## Calculated Debye temperature, Poisson's ratio and estimated Vickers hardness for crystals of space group Cm

We use UPET to calculate, with PET-MAD-S 1.6, the Debye temperature, Poisson's ratio and estimated Vickers hardness of 13 crystals of space group Cm. The table collects the results.

```
crystal,elastic Debye temperature (K),Poisson's ratio,estimated Vickers hardness (GPa)
Ge3C,436,0.2387,10
AlGa5As3P2N,397,0.2438,8
AlInBP3,491,0.2442,9
Al4Ga2AsN5,684,0.2489,15
GaInB2Sb4,285,0.2531,6
Al2GaSb2As,293,0.2573,5
Ge3Sn2,248,0.2663,4
Ga2In2SbAsP2,285,0.2696,5
Si3Ge5Sn4,283,0.2698,5
Al2Ga3In3Sb8,225,0.2772,4
AlInSbP,279,0.2849,4
GaIn3Sb2As2,224,0.2884,4
In8SbAs6P,226,0.3108,4
```

Crystals with a higher estimated Vickers hardness mostly have a lower Poisson's ratio. Compare Al4Ga2AsN5 and AlGa5As3P2N. The estimated Vickers hardness of Al4Ga2AsN5 is higher, 15 GPa against 8 GPa, but its Poisson's ratio is higher: 0.2489 against 0.2438. The 7 crystals that contain antimony have a mean Poisson's ratio of 0.2773, while the others average 0.2520. Of all entries, In8SbAs6P shows the highest Poisson's ratio (0.3108), while Ge3C shows the lowest Poisson's ratio (0.2387).